For 15 crystals of space group C2/m that contain nitrogen, the table gives the mean nearest-neighbour distance and density of states near the Fermi level as calculated with PBEsol in VASP 6.6.1. Mean atomic masses are given by the formula of each crystal and are not calculated results.

```
crystal    mean nearest-neighbour distance (Å)  DOS within 0.2 eV of the Fermi level (states/eV per atom)  mean atomic mass (u)
HfNbN2                                    2.23                                                       0.24                    75
HfNb3N4                                   2.22                                                       0.38                    64
HfTa3N4                                   2.22                                                       0.31                    97
Hf3Ta2N5                                  2.20                                                       0.31                    97
Zr2HfVN4                                  2.19                                                       0.37                    58
TaNbN2                                    2.19                                                       0.19                    75
HfMoN2                                    2.18                                                       0.24                    76
ZrNb4N5                                   2.17                                                       0.41                    53
TiNb4N5                                   2.14                                                       0.41                    49
Ti2Nb3N5                                  2.13                                                       0.42                    44
Zr2Ti3N5                                  2.12                                                       0.41                    40
ZrRu3N4                                   2.10                                                       0.59                    56
Hf2Ti2VN5                                 2.08                                                       0.39                    57
TiVN2                                     2.01                                                       0.38                    32
Ga2AsN                                    1.98                                                       0.12                    57
```

As a tendency, the mean atomic mass is higher in those crystals whose mean nearest-neighbour distance is larger. Compare Ti2Nb3N5 and Ga2AsN: the first has the larger mean nearest-neighbour distance, 2.13 Å against 1.98 Å, but its mean atomic mass is lower, 44 u against 57 u.